Calculations with PET-OMat-S in UPET gave the density, lattice parameter a and maximum zone-centre phonon frequency without LO shift of 10 crystals of space group P-42m that contain sulfur, which are collected in this table. The mean atomic mass was taken from the formula and was not calculated.

| crystal | density (g/cm³) | a (Å) | mean atomic mass (u) | max. phonon at Γ, no LO shift (cm⁻¹) |
|---|---|---|---|---|
| Ga2FeS4 | 3.6 | 5.228 | 46.22 | 323.78 |
| Li2AuAsS4 | 4.0 | 5.560 | 51.75 | 363.97 |
| MgCdCu4Sn2S8 | 4.3 | 5.586 | 55.30 | 353.44 |
| CaCdCu4Sn2S8 | 4.2 | 5.736 | 56.29 | 339.87 |
| Mg4Te2SeS | 3.3 | 6.182 | 57.93 | 294.19 |
| Cu2AuAsS4 | 5.5 | 5.471 | 65.90 | 303.03 |
| Zn2CdHgS4 | 5.1 | 5.665 | 71.50 | 288.84 |
| Ag2AuAsS4 | 5.5 | 5.661 | 76.98 | 311.65 |
| Zn4Te2SeS | 5.1 | 5.900 | 78.47 | 246.26 |
| Hg4Te2SeS | 7.4 | 6.399 | 146.07 | 202.42 |

The largest lattice parameter a in the table, 6.399 Å, was found for Hg4Te2SeS. The smallest, 5.228 Å, was found for Ga2FeS4. The lattice parameter a tended to follow the mean atomic mass. Crystals whose mean atomic mass was higher generally showed a larger lattice parameter a. The tendency did not hold for Ag2AuAsS4 and Mg4Te2SeS. Ag2AuAsS4 had a mean atomic mass of 76.98 u and a lattice parameter a of 5.661 Å, while Mg4Te2SeS had 57.93 u and 6.182 Å, so the higher mean atomic mass came with the smaller lattice parameter a. A further exception was found for Cu2AuAsS4 and MgCdCu4Sn2S8: Cu2AuAsS4 had the higher mean atomic mass (65.90 u against 55.30 u), yet its lattice parameter a was smaller than that of MgCdCu4Sn2S8 (5.471 Å against 5.586 Å). A mean lattice parameter a of 6.160 Å was found for the 3 crystals that contain tellurium, compared with 5.558 Å for the remaining ones.